Calculated change in volume per atom and distance to the site's neighbours for point defects in crystals that contain titanium

The table below lists 10 point defects in crystals that contain titanium. For each crystal it gives the change in volume per atom and distance to the site's neighbours. All values were calculated with SevenNet-l3i5 in SevenNet.

| crystal | crystal structure | defect | change in volume (%) | mean distance to neighbours (Å) |
|---|---|---|---|---|
| TiSiC2 | P3m1 | 16.7% In | 3.584 | 2.190 |
| Sr3ZrTi2O9 | P-3m1 | Nb-doped, cell of 45 atoms | 1.446 | 2.010 |
| Ti2CuAg | P4mm | Sc-doped, cell of 32 atoms | 1.300 | 2.963 |
| Ti3WSi8 | Amm2 | Sn-doped, cell of 48 atoms | 1.239 | 2.716 |
| TiSi2 | Fddd | 6.25% Ga | 1.105 | 2.712 |
| CaTiGeO5 | C2/c | Ga-doped, cell of 32 atoms | 0.648 | 1.845 |
| Ti2CdPb | Pmmm | In-doped, cell of 32 atoms | 0.340 | 3.033 |
| Ti3Co3SiGe2 | P-6 | 16.7% As | 0.059 | 2.538 |
| Ti | hcp | Mo-doped, cell of 36 atoms | -0.190 | 2.856 |
| BaSrTi2O6 | Amm2 | F-doped, cell of 30 atoms | -0.284 | 2.240 |

Which crystal has the largest change in volume per atom? The answer is TiSiC2 with 16.7% In, with 3.584 %. The smallest change in volume per atom is found for F-doped BaSrTi2O6, with -0.284 %. Does the change in volume per atom depend on the distance to the site's neighbours here? The table gives no clear sign of it.